Volume per atom, lattice parameter c and band gap of crystals of space group P2_1/c that contain nitrogen

Below are PBEsol values of volume per atom, lattice parameter c and band gap for 13 crystals of space group P2_1/c that contain nitrogen, obtained with VASP. Unlike the other columns, the mean atomic mass is fixed by the formula alone.

| crystal | volume per atom (Å³) | c (Å) | band gap (eV) | mean atomic mass (u) |
|---|---|---|---|---|
| Zn3N2O8 | 9.850 | 7.767 | 2.97 | 27.09 |
| MgGeN2 | 12.401 | 5.524 | 2.41 | 31.24 |
| SbNO | 11.880 | 5.793 | 0.00 | 50.59 |
| ZrNF | 12.489 | 5.369 | 2.11 | 41.41 |
| TaSeN | 14.347 | 5.650 | 0.00 | 91.31 |
| TiMoN | 11.865 | 5.060 | 0.00 | 52.61 |
| BeAgN | 11.459 | 5.542 | 1.10 | 43.63 |
| LiCdN | 13.351 | 7.401 | 0.00 | 44.45 |
| NbNO | 10.539 | 5.168 | 1.56 | 40.97 |
| LiZnN | 11.048 | 7.069 | 0.36 | 28.78 |
| TaSN | 13.281 | 5.459 | 0.00 | 75.67 |
| BeInN | 13.177 | 5.872 | 0.00 | 45.95 |
| LiScI2N2 | 27.077 | 8.022 | 0.00 | 55.62 |

The volume per atom is largest for LiScI2N2, at 27.077 Å³, and smallest for Zn3N2O8, at 9.850 Å³. Mean atomic mass and volume per atom tend to increase together across the table. TiMoN and ZrNF run against this trend. The mean atomic mass of TiMoN is higher (52.61 u against 41.41 u), but its volume per atom is smaller (11.865 Å³ against 12.489 Å³). A further exception is BeAgN: its mean atomic mass is higher than that of MgGeN2 (43.63 u vs. 31.24 u), yet its volume per atom is smaller (11.459 Å³ vs. 12.401 Å³). The mean volume per atom is 17.159 Å³ for the 3 crystals that contain lithium and 12.129 Å³ for all others.